## Calculated outward shift of the neighbours and maximum shift of a host atom for point defects in crystals that contain sulfur

The table covers 16 point defects in crystals that contain sulfur. For each one it lists the outward shift of the neighbours and maximum shift of a host atom, as calculated in SevenNet with SevenNet-l3i5.

| crystal | crystal structure | defect | mean outward shift of neighbours (Å) | max. shift of a host atom (Å) |
|---|---|---|---|---|
| GaCuSeS | Cc | Se vacancy, +0.75% biaxial strain in the (001) plane, cell of 31 atoms | -0.023 | 0.72 |
| ZnS | P6_3mc | S vacancy (site 2 of 3), cell of 35 atoms | -0.275 | 0.62 |
| Ge3SnSe3S | R3m | Sn vacancy, cell of 31 atoms | 0.058 | 0.52 |
| NbS2 | – | Nb-on-S antisite, sheet, cell of 36 atoms | 0.112 | 0.44 |
| Sb2Te2S | – | S vacancy, sheet, cell of 34 atoms | 0.240 | 0.35 |
| Co2NiS4 | spinel | S vacancy, cell of 27 atoms | 0.249 | 0.33 |
| Zn4Te2SeS | Cm | Te-on-S antisite, cell of 32 atoms | 0.225 | 0.23 |
| Li3PS4 | I-42m | Li vacancy (site 2 of 2), cell of 31 atoms | -0.164 | 0.20 |
| Zn3Cd3TeS5 | P3m1 | Zn-on-Cd antisite (site 3 of 3), cell of 36 atoms | -0.147 | 0.18 |
| GaMo4S8 | F-43m | Mo vacancy, cell of 25 atoms | -0.004 | 0.16 |
| ZnCd5Se4S2 | P3m1 | Se-on-S antisite (site 1 of 2), cell of 36 atoms | 0.092 | 0.11 |
| Ge2Sn2Se3S | R3m | Sn-on-S antisite, cell of 32 atoms | 0.036 | 0.09 |
| CdHgSeS | R3m | S-on-Se antisite, cell of 28 atoms | -0.087 | 0.09 |
| MgZn2S3 | P3m1 | Zn-on-Mg antisite, cell of 24 atoms | -0.069 | 0.09 |
| CoS2 | Pa-3 | Co vacancy, cell of 23 atoms | 0.074 | 0.08 |
| Cr2CuS4 | spinel | Cu vacancy, cell of 27 atoms | 0.000 | 0.06 |

In this table there is no clear relation between outward shift of the neighbours and maximum shift of a host atom. Of all the crystals listed, the Se vacancy in GaCuSeS has the largest maximum shift of a host atom (0.72 Å) and the Cu vacancy in Cr2CuS4 the smallest (0.06 Å).